Listed here are 12 crystals that contain iridium together with their density and mean nearest-neighbour distance, which were computed with PBE using GPAW. The mean atomic mass is fixed by the formula of each crystal and is therefore not a calculated quantity.

```
crystal       structure  density (g/cm³)  mean nearest-neighbour distance (Å)  mean atomic mass (u)
AgIr             P4/mmm            15.56                               2.6937                 150.0
LaIr2       cubic Laves            15.02                               2.8923                 174.5
MgIr2Sn         Heusler            13.62                               2.7538                 131.9
IrMo3             Pm-3n            12.87                               2.5662                 120.0
PdIrGe           P4/nmm            12.82                               2.4435                 123.8
Ni2Ir2SiGe         P3m1            12.67                               2.4499                 100.4
Cu3Ir             Fm-3m            12.43                               2.5514                  95.7
Nb3Ir             Pm-3n            11.41                               2.6541                 117.7
NiIrMo6            Pm-3            11.39                               2.5236                 103.3
Ni3IrSn4            R3m            10.01                               2.6327                 105.4
Sr2MgIrO6         Fm-3m             6.46                               2.1192                  48.8
Al9Ir2           P2_1/c             5.75                               2.5413                  57.0
```

- The mean atomic mass and the mean nearest-neighbour distance tend to rise together: where the mean atomic mass is higher, the mean nearest-neighbour distance is mostly larger too.
- The tendency does not hold for every pair. PdIrGe has the higher mean atomic mass (123.8 u against 95.7 u for Cu3Ir), yet its mean nearest-neighbour distance of 2.4435 Å is smaller than that of Cu3Ir, at 2.5514 Å.
- Among the entries, LaIr2 has the largest mean nearest-neighbour distance at 2.8923 Å, while Sr2MgIrO6 has the smallest, at 2.1192 Å.